Defect formation energy, outward shift of the neighbours and maximum shift of a host atom calculated for point defects in crystals that contain antimony

The table below gives the defect formation energy, outward shift of the neighbours and maximum shift of a host atom of 10 point defects in crystals that contain antimony. All values were obtained from PET-OMat-S calculations carried out in UPET 0.3.1.

```
crystal,crystal structure,defect,defect formation energy (eV),mean outward shift of neighbours (Å),max. shift of a host atom (Å)
LiSn2SbO6,R3,"Sn vacancy (site 1 of 2), cell of 29 atoms",2.8,0.218,2.946
BiSbTe3,–,"Sb vacancy, sheet, cell of 19 atoms",1.4,0.217,0.898
Al4Sb3As,I-42m,"Sb-on-As antisite, cell of 32 atoms",0.7,0.145,0.146
InBiSb2Te6,Imm2,"Te vacancy (site 6 of 6), cell of 29 atoms",-0.5,0.094,0.258
FeNi6Sb,P4/mmm,"Sb-on-Fe antisite, cell of 32 atoms",0.0,0.068,0.075
ScAlSb2,R3m,"Al-on-Sb antisite (next to 3 Al and 1 Sc), cell of 28 atoms",2.3,-0.141,0.519
GeSb2Te4,–,"Te vacancy (next to 3 Ge and 3 Sb), sheet, cell of 27 atoms",1.3,-0.147,0.468
AlGa2Sb3,P3m1,"Ga-on-Sb antisite (site 1 of 6), cell of 36 atoms",1.0,-0.162,0.164
RuSb2,Pnnm,"Ru-on-Sb antisite, +0.8% biaxial strain in the (001) plane, cell of 24 atoms",2.7,-0.167,0.265
Al2SbAs,R3m,"Al vacancy (next to 1 As and 3 Sb), cell of 27 atoms",2.3,-0.357,0.424
```

The defect formation energy and the maximum shift of a host atom broadly increase together across the table. The comparison of the Ru-on-Sb antisite in RuSb2 with the Sb vacancy in BiSbTe3 runs counter to this trend. Although the Ru-on-Sb antisite in RuSb2 has the higher defect formation energy of the two (2.7 eV against 1.4 eV), its maximum shift of a host atom is smaller (0.265 Å against 0.898 Å). Of the crystals considered, the Sn vacancy in LiSn2SbO6 has the largest maximum shift of a host atom, at 2.946 Å, whereas the Sb-on-Fe antisite in FeNi6Sb, at 0.075 Å, has the smallest.

The defects are neutral, and their energies are for atoms exchanged with the pure elements.